### Crystals of space group Fm-3m compared by band gap and mean nearest-neighbour distance

Below are calculated values of band gap and mean nearest-neighbour distance for 11 crystals of space group Fm-3m. The calculations used vdW-DF-C09 in SIESTA.

```
crystal,band gap (eV),mean nearest-neighbour distance (Å)
Ba2HfTiO6,2.42,2.174
Li3As,1.23,2.659
InCu7,0.00,2.611
Mg2ScTaO6,1.18,2.129
ScTaPb2O6,2.54,2.170
Ba2ZrTiO6,2.32,2.175
Li3Bi,0.44,2.909
Ba2ZrPbO6,1.90,2.270
Ba2TiPbO6,1.19,2.177
InPd7,0.00,2.778
K2AgWBr6,0.00,2.794
```

In this table, the band gap tends to be smaller where the mean nearest-neighbour distance is larger. Ba2ZrTiO6 and Mg2ScTaO6 do not fit the tendency. The mean nearest-neighbour distance is 2.175 Å for Ba2ZrTiO6 and 2.129 Å for Mg2ScTaO6. The band gap is 2.32 eV for Ba2ZrTiO6 and 1.18 eV for Mg2ScTaO6, so the band gap of Ba2ZrTiO6 is larger. One more exception comes from Li3Bi and InCu7. Although the mean nearest-neighbour distance of Li3Bi is larger at 2.909 Å, compared with 2.611 Å for InCu7, the band gap of Li3Bi is larger at 0.44 eV, compared with 0.00 eV for InCu7. The mean nearest-neighbour distance is largest for Li3Bi, with 2.909 Å. It is smallest for Mg2ScTaO6, with 2.129 Å.

Calculations of this kind do not show whether all of these crystals can be made. Some exist only on paper.